Outward shift of the neighbours, maximum shift of a host atom and defect formation energy of point defects in crystals that contain sulfur

The table lists 15 point defects in crystals that contain sulfur together with their outward shift of the neighbours, maximum shift of a host atom and defect formation energy, as calculated with MACE-MPA-0 in MACE.

| crystal | crystal structure | defect | mean outward shift of neighbours (Å) | max. shift of a host atom (Å) | defect formation energy (eV) |
|---|---|---|---|---|---|
| CdS | wurtzite | S vacancy, cell of 35 atoms | −0.5 | 0.51 | 1.5 |
| Sn3Se4S2 | – | Sn vacancy (next to 1 S and 5 Se), sheet, cell of 26 atoms | −0.4 | 2.35 | 2.4 |
| Mg2ZnCdS4 | R3m | S vacancy (next to 3 Mg and 1 Zn), cell of 31 atoms | −0.3 | 0.80 | 4.1 |
| PdS | NiAs type | S vacancy, +2% biaxial strain in the (0001) plane, cell of 35 atoms | −0.2 | 0.39 | −0.9 |
| CdZnS2 | Pm | Cd vacancy (site 3 of 3), cell of 23 atoms | −0.2 | 0.33 | 3.1 |
| Bi2Sb2Te4SeS | – | Te vacancy (site 2 of 4), sheet, cell of 19 atoms | −0.1 | 0.29 | 1.4 |
| ZnCd5Se5S | P3m1 | Zn-on-Se antisite (site 2 of 5), cell of 36 atoms | 0.0 | 0.15 | 3.0 |
| Hf2Sn2SeS7 | Cm | Sn-on-Hf antisite, cell of 24 atoms | 0.0 | 0.09 | 3.4 |
| ZrHf3Si4Se2S2 | I4mm | Se-on-S antisite, cell of 48 atoms | 0.0 | 0.05 | 0.4 |
| Sn4Pb2Se3S3 | Pm | Sn vacancy (site 4 of 4), cell of 23 atoms | 0.1 | 0.20 | 0.6 |
| MnS | R-3m | Mn vacancy, cell of 27 atoms | 0.1 | 0.10 | −0.3 |
| NaS | P-62m | Na vacancy (site 2 of 2), cell of 35 atoms | 0.1 | 0.17 | 0.3 |
| Cd2Pb3Te2S3 | Cm | Pb-on-Cd antisite (next to 6 Te), cell of 30 atoms | 0.1 | 0.13 | 0.1 |
| In2SeS | – | S vacancy, sheet, cell of 35 atoms | 0.2 | 0.16 | 2.4 |
| La2SO2 | P-3m1 | O vacancy, cell of 29 atoms | 0.2 | 0.16 | 6.3 |

Where the outward shift of the neighbours is larger, the maximum shift of a host atom is usually smaller. Compare the S vacancy in In2SeS with the Se-on-S antisite in ZrHf3Si4Se2S2. The outward shift of the neighbours is larger for the S vacancy in In2SeS (0.2 Å against 0.0 Å), but the maximum shift of a host atom of the S vacancy in In2SeS is larger (0.16 Å against 0.05 Å). For these defects, which are neutral, the energies assume atoms are exchanged with the pure elements.